**Computed surface energy, electron affinity and band gap of films with (010) faces that contain sulfur**

For 10 films with (010) faces that contain sulfur, the surface energy, electron affinity and band gap were computed with GPAW using r2SCAN. The values are collected in the table below.

| crystal | crystal structure | film | surface energy (J/m²) | electron affinity (eV) | band gap (eV) |
|---|---|---|---|---|---|
| MgCd2S3(010) | Imm2 | 6.1 Å | 0.523 | 3.7 | 2.63 |
| CuAsS(010) | Pnma | 5.6 Å | 0.504 | 3.9 | 1.11 |
| ZnAsS(010) | Pnma | 7.4 Å | 0.467 | 4.5 | 0.47 |
| Cd3SeS2(010) | Imm2 | 18.8 Å | 0.462 | 4.5 | 1.52 |
| TaTlS3(010) | Pnma | 5.2 Å | 0.403 | 4.9 | 1.54 |
| BiSI(010) | Pnma | 6.3 Å | 0.385 | 4.0 | 1.77 |
| CdBiS2Br(010) | C2/m | 8.0 Å | 0.346 | 4.1 | 2.27 |
| PbSnS2(010) | Amm2 | 8.1 Å | 0.277 | 4.0 | 1.43 |
| Pb4Te2SeS(010) | C2/m | 8.8 Å | 0.268 | 3.5 | 1.36 |
| SnPb4S5(010) | Immm | 5.8 Å | 0.103 | 2.7 | 1.76 |

Ordering the crystals by electron affinity does not bring any clear order into their values of band gap. Taken together, the 3 crystals that contain cadmium reach a mean band gap of 2.14 eV. For the remaining crystals the mean is 1.35 eV. The band gap ranges from 0.47 eV for ZnAsS(010) to 2.63 eV for MgCd2S3(010).